Mean nearest-neighbour distance and surface energy for films that contain silicon: calculated values

The following table holds calculated values of the mean nearest-neighbour distance and surface energy for 8 films that contain silicon. The calculations were done with PET-OMAD-S in UPET 0.3.1.

| crystal | crystal structure | film | mean nearest-neighbour distance (Å) | surface energy (J/m²) |
|---|---|---|---|---|
| Si2C(001) | Fd-3m | 6.1 Å | 1.98 | 0.88 |
| NiSi(001) | Pmmn | 4.7 Å | 2.32 | 1.83 |
| Si2N2O(110) | Cmc2_1 | 14.1 Å | 1.66 | 1.92 |
| NbSi2(0001) | P6_222 | 8.8 Å | 2.54 | 2.13 |
| HfPtSi(001) | Pnma | 3.8 Å | 2.49 | 2.24 |
| HfSi(001) | Pnma | 10.4 Å | 2.55 | 2.33 |
| HfVSi(100) | P4/nmm | 5.4 Å | 2.55 | 2.62 |
| IrSi(100) | Pnma | 16.7 Å | 2.40 | 2.76 |

- Where the mean nearest-neighbour distance is larger, the surface energy is mostly higher too.
- This does not hold for NbSi2(0001) and IrSi(100). The mean nearest-neighbour distance of NbSi2(0001) is larger (2.54 Å against 2.40 Å), but its surface energy is lower, at 2.13 J/m² against 2.76 J/m².
- The mean surface energy is 2.40 J/m² among the 3 crystals that contain hafnium and 1.90 J/m² among the others.
- The surface energy ranges from 0.88 J/m² for Si2C(001) to 2.76 J/m² for IrSi(100).